We ran PBEsol in VASP 6.6.1 on 7 crystals of space group P4/mmm. What came out is the formation energy and volume per atom you see in the table. The mean atomic mass isn't a calculated result. It follows straight from the formula.

```
crystal    mean atomic mass (u)  formation energy (eV/atom)  volume per atom (Å³)
CsRbSn2I6                121.72                     −1.0732                 46.59
MnCdTe2                  105.64                     −0.0650                 25.28
La2HfPbO6                 75.95                     −2.4620                 15.08
VPbSeO2                   73.82                     −1.2480                 15.43
ZrHfO4                    55.62                     −3.5699                 10.69
Zn4P2S                    50.79                     −0.0009                 17.14
Li5MgP                    12.85                     −0.3021                 18.22
```

Now compare the formation energy with the volume per atom. A higher formation energy mostly comes with a larger volume per atom. Here's an exception. The formation energy of Zn4P2S, −0.0009 eV/atom, is higher than the −1.0732 eV/atom of CsRbSn2I6. Even so, the volume per atom of Zn4P2S is smaller: 17.14 Å³, where CsRbSn2I6 has 46.59 Å³. Split the table. The 3 crystals that contain oxygen have a mean formation energy of −2.4266 eV/atom. The others have −0.3603 eV/atom. For the formation energy, the two ends are Zn4P2S at −0.0009 eV/atom and ZrHfO4 at −3.5699 eV/atom. Keep this in mind: some of these crystals exist only on paper. Calculations of this kind do not show which ones can be made.